## Band gaps of crystals of space group Imm2

Here we have 10 crystals of space group Imm2, and the table gives their band gaps as we calculate them with G0W0@PBE in VASP 6.6.1. The structures we start from come out of an earlier relaxation with PBEsol, not with the method used here. Unlike the other columns, the mean atomic mass follows from the formula rather than from the calculations.

| crystal | mean atomic mass (u) | band gap (eV) |
|---|---|---|
| Ga3SbAsP | 73 | 1.0 |
| Al3Sb2P | 59 | 1.5 |
| Al3SbAs2 | 59 | 1.7 |
| Al2GaSbP2 | 51 | 1.5 |
| Al3Ga2As3P2 | 51 | 2.0 |
| CsInP2S6 | 50 | 2.7 |
| YScInN3 | 48 | 2.0 |
| BaSrTi2O6 | 42 | 3.6 |
| ScAl2InO6 | 31 | 4.1 |
| KNO2 | 21 | 6.8 |

Of all these crystals, Ga3SbAsP shows the smallest band gap at 1.0 eV, while KNO2 reaches 6.8 eV, the largest band gap here. Mean atomic mass and band gap tend to pull in opposite directions here: a higher mean atomic mass usually comes with a smaller band gap.

Compare Al3SbAs2 with Al2GaSbP2. With 59 u against 51 u, Al3SbAs2 has the higher mean atomic mass, yet its band gap of 1.7 eV comes out larger than the 1.5 eV we find for Al2GaSbP2. Averaging the band gap over the 3 crystals that contain oxygen gives 4.8 eV. Over the remaining crystals it gives 1.8 eV.